Calculated band gaps for crystals that contain oxygen

Calculations with PBEsol in VASP gave the band gaps of 8 crystals that contain oxygen, which are collected in the table. The column for mean atomic mass is obtained from the formula of each crystal and not from the calculations.

| crystal | band gap (eV) | mean atomic mass (u) |
|---|---|---|
| K2Ag2O5 (P4/mmm) | 0.0 | 41.55 |
| AlO2 (Pnma) | 0.0 | 19.66 |
| CdO (rock salt) | 0.0 | 64.20 |
| SnO (P6_3mc) | 1.3 | 67.35 |
| Li2O (Pn-3m) | 2.7 | 9.96 |
| Mg2ZnO3 (P-3m1) | 3.0 | 27.00 |
| La2O3 (P-3m1) | 3.8 | 65.16 |
| Al2O3 (P1) | 3.9 | 20.39 |

No clear connection between the mean atomic mass and the band gap is apparent in these data. A nearly equal mean atomic mass (64.20 u for CdO, 65.16 u for La2O3) does not bring an equal band gap here: the values are 0.0 eV and 3.8 eV.